Calculations with r2SCAN in VASP supplied the formation energy, volume per atom and effective hole mass shown below for 15 crystals of space group Pc.

```
crystal,formation energy (eV/atom),volume per atom (Å³),hole mass (mₑ)
AlGaAg2Te4,-0.390,30.673,0.235
SnSeS,-0.400,30.827,0.678
ZnCd2HgS4,-0.679,23.985,0.300
ZnCd3Se4,-0.766,27.247,0.280
Li2AlGaTe4,-0.809,30.068,0.417
HfSnS4,-0.967,20.878,0.616
Li2ZnSnS4,-1.070,21.376,0.799
Mg2SiGeN4,-1.098,11.141,1.665
Li2MgSnSe4,-1.116,25.837,0.644
Li2MgSnSe3S,-1.148,24.918,0.673
Li2MgSnS4,-1.241,22.247,0.842
TaNbN2,-1.333,10.844,0.193
HfTiS4,-1.526,19.061,0.415
ZnCdSiGeO6,-1.906,9.320,1.696
HfTiO4,-3.632,10.678,1.246
```

Crystals with a larger volume per atom tend to have a higher formation energy as well, although the relation is not strict. One exception is Li2MgSnSe3S: its volume per atom of 24.918 Å³ is larger than the 20.878 Å³ of HfSnS4, but its formation energy, -1.148 eV/atom, is lower than that of HfSnS4, -0.967 eV/atom.